The table lists band gap, work function and surface energy for 12 films that contain yttrium, all calculated with PBEsol in VASP 6.6.1.

```
crystal	crystal structure	film	band gap (eV)	work function (eV)	surface energy (J/m²)
YAl4N5(100)	C2/m	4.3 Å	0.0	5.050	3.266
YRu2Si2(100)	I4/mmm	6.2 Å	0.0	4.445	2.453
YBi(001)	rock salt	18.7 Å	0.0	4.123	0.574
YP(001)	rock salt	11.2 Å	0.0	4.056	0.849
Y2Al3As2(001)	C2/m	14.0 Å	0.0	3.677	0.675
Y2AlSi2(100)	Immm	4.1 Å	0.0	3.603	1.460
YAlSi(100)	Cmcm	8.0 Å	0.0	3.584	1.426
YSc2AlN4(010)	Cm	4.7 Å	0.0	3.576	2.882
YPt(010)	Pnma	4.5 Å	0.0	3.560	1.472
YScN2(010)	C2/m	14.9 Å	0.0	2.935	2.409
Y5Ru2(001)	C2/c	3.6 Å	0.0	2.877	1.257
YN(110)	rock salt	5.1 Å	0.0	2.846	2.693
```

The highest surface energy in the table is that of YAl4N5(100) (3.266 J/m²), the lowest that of YBi(001) (0.574 J/m²). No clear trend links the work function to the surface energy here. Mean surface energy: 2.812 J/m² for the 4 crystals that contain nitrogen, 1.271 J/m² for the rest.